Crystals with the Heusler structure: calculated Fermi velocity, lattice parameter a and density

The table below lists the Fermi velocity, lattice parameter a and density of 9 crystals with the Heusler structure, calculated with PBEsol in Quantum ESPRESSO 7.5. No calculation is behind the mean atomic mass. It is fixed by the formula.

| crystal | mean Fermi velocity (×10⁵ m/s) | a (Å) | mean atomic mass (u) | density (g/cm³) |
|---|---|---|---|---|
| Co2NiSi | 2.21 | 5.487 | 51 | 8.23 |
| Mn2ReSi | 2.83 | 5.699 | 81 | 11.63 |
| TiZn2Co | 3.60 | 5.884 | 59 | 7.75 |
| MgAlIr2 | 9.45 | 6.046 | 109 | 13.09 |
| TiZn2Pt | 2.11 | 6.076 | 93 | 11.07 |
| HfCo2Sn | 2.71 | 6.169 | 104 | 11.75 |
| Ti2PtMo | 3.43 | 6.210 | 97 | 10.73 |
| Li2CuSb | 6.60 | 6.235 | 50 | 5.46 |
| Al2CdPd | 7.08 | 6.362 | 68 | 7.04 |

At the top of the density range sits MgAlIr2 with 13.09 g/cm³. At the bottom is Li2CuSb with 5.46 g/cm³. By and large, density increases along with mean atomic mass across these crystals. Against the tendency, Ti2PtMo shows a higher mean atomic mass than Mn2ReSi (97 u vs. 81 u), while its density is lower (10.73 g/cm³ vs. 11.63 g/cm³). Volume per atom explains the result: 14.966 Å³ for Ti2PtMo against 11.571 Å³ for Mn2ReSi. This more than offsets the heavier atoms of Ti2PtMo and makes it the less dense crystal.